Here we compare 9 crystals of space group P-62m by their elastic constant C11 and volume per atom. The values are not measured but calculated, with PET-OMat-S in UPET.

```
crystal      C11 (GPa)  volume per atom (Å³)
Cs3NbAl2Si3      74.50                 34.26
Zr6Sn2B         187.29                 20.92
ZrHfAl2Fe2      188.73                 15.59
Zr3Co3SiGe2     226.75                 15.30
Pt6Si2Ge        167.65                 15.26
TiMoSi          312.33                 15.16
Ti3Ir3Si2Ge     328.93                 15.01
Hf3Co3SiGe2     244.86                 14.93
Ti3Co3SiGe2     264.85                 13.47
```

On the whole, the volume per atom is smaller where the elastic constant C11 is higher, though the tendency is not without exceptions. Compare ZrHfAl2Fe2 with Pt6Si2Ge. The elastic constant C11 of ZrHfAl2Fe2 is 188.73 GPa, that of Pt6Si2Ge 167.65 GPa, and yet the volume per atom of ZrHfAl2Fe2 (15.59 Å³) is larger than that of Pt6Si2Ge (15.26 Å³). The highest elastic constant C11 in the table belongs to Ti3Ir3Si2Ge, at 328.93 GPa, and the lowest to Cs3NbAl2Si3, at 74.50 GPa. It should be borne in mind that such calculations say nothing about whether each of these crystals can be prepared. Some are known only on paper.